Calculated maximum gap near the Fermi level and maximum atomic spin moment of point defects in crystals that contain fluorine

The following 8 point defects in crystals that contain fluorine are shown with maximum gap near the Fermi level and maximum atomic spin moment. The calculations used PBE0 and were run in VASP. The geometries come from an earlier relaxation with r2SCAN.

```
crystal     crystal structure                                      defect  max. gap near the Fermi level (eV)  max. spin moment of an atom (μB)
MnF2                 P4_2/mnm                 F vacancy, cell of 23 atoms                                 2.2                              4.71
KMgF3        cubic perovskite                                      25% Cu                                 5.3                              0.80
BaAlBO3F2               P-62c                                    16.7% La                                 7.4                              0.64
CrF3                     R-3c                  Zn-doped, cell of 32 atoms                                 3.7                              2.87
Cs2PtCl3F3               Fmm2  Cl vacancy (site 2 of 2), cell of 35 atoms                                 3.8                              0.62
BaZnAsF                P4/nmm                Zn vacancy, cell of 31 atoms                                 1.2                              0.00
NaZr2CoF11               C2/m                                     9.09% O                                 2.9                              3.34
MnNiF6                    R-3                  Sn-doped, cell of 32 atoms                                 4.2                              2.95
```

The maximum gap near the Fermi level ranges from 1.2 eV for the Zn vacancy in BaZnAsF to 7.4 eV for BaAlBO3F2 with 16.7% La. The maximum gap near the Fermi level and the maximum atomic spin moment show no clear relation here.